## Calculated values of density of states near the Fermi level, distance to the site's neighbours and change in volume per atom for point defects in crystals that contain antimony

We calculated the density of states near the Fermi level, distance to the site's neighbours and change in volume per atom of 21 point defects in crystals that contain antimony with PBEsol as implemented in VASP 6.6.1, and the values are collected in the table.

```
crystal    crystal structure                                                              defect  DOS within 0.4 eV of the Fermi level (states/eV per atom)  mean distance to neighbours (Å)  change in volume (%)
SrAg4Sb2                R-3m                                          Se-doped, cell of 28 atoms                                                       0.21                           3.0978                -0.977
Ag3Sb                   Pmm2                   16.7% Zn, −0.5% biaxial strain in the (001) plane                                                       0.28                           2.9839                 0.310
AlInSbAs                 R3m                                           P-doped, cell of 28 atoms                                                       0.07                           2.5101                -0.729
AlGaSbP                  R3m                                          As-doped, cell of 28 atoms                                                       0.05                           2.5200                 0.825
PtSb2                   Pa-3                                                            12.5% Pb                                                       0.36                           2.7942                 1.595
YSb                rock salt                                          Se-doped, cell of 32 atoms                                                       0.18                           3.0127                -1.093
NiCuSb2                P-3m1                                                              25% Al                                                       0.41                           2.7127                 4.256
FeSb                    Cmcm                                           P-doped, cell of 32 atoms                                                       0.85                           2.3428                -1.905
AuSbTe2                  R3m                                          Ni-doped, cell of 28 atoms                                                       0.57                           2.5545                -1.628
NiSbS                  P2_13                                                              25% Pb                                                       0.46                           2.6312                 1.065
Ga2SbAs                  R3m                                          Te-doped, cell of 28 atoms                                                       0.13                           2.7088                 1.192
In2SbP                  R-3m                                                              25% Sn                                                       0.43                           3.0691                 0.123
Pt7Sb                  Fm-3m                                                            12.5% In                                                       1.03                           2.8039                -0.137
LaSb               rock salt                                          Hf-doped, cell of 32 atoms                                                       0.21                           3.0166                -2.164
MnNiSb          half-Heusler                                          Cu-doped, cell of 24 atoms                                                       0.31                           2.5729                 1.329
BaPtSb                 P-6m2                                          Ga-doped, cell of 24 atoms                                                       0.58                           2.4667                -1.159
MnPtSb              P4_2/mmc                                                            12.5% Cu                                                       0.49                           2.9233                -0.650
CaZn2Sb2               P-3m1                                          Si-doped, cell of 30 atoms                                                       0.11                           2.4493                -2.044
InPd2Sb               P4/mmm                                                              25% Al                                                       0.35                           2.6197                -3.041
GaSbP6                   R3m  Zn-doped, +2% biaxial strain in the (0001) plane, cell of 32 atoms                                                       0.19                           2.7329                -0.058
FeOsSb3As                 Pm                                                             16.7% P                                                       0.44                           2.6346                -4.768
```

The density of states near the Fermi level ranged from 0.05 states/eV per atom for As-doped AlGaSbP to 1.03 states/eV per atom for Pt7Sb with 12.5% In. In this set of crystals, the density of states near the Fermi level varied without any apparent dependence on the change in volume per atom. The 4 crystals that contain platinum had a mean density of states near the Fermi level of 0.61 states/eV per atom, compared with 0.31 states/eV per atom for the remainder.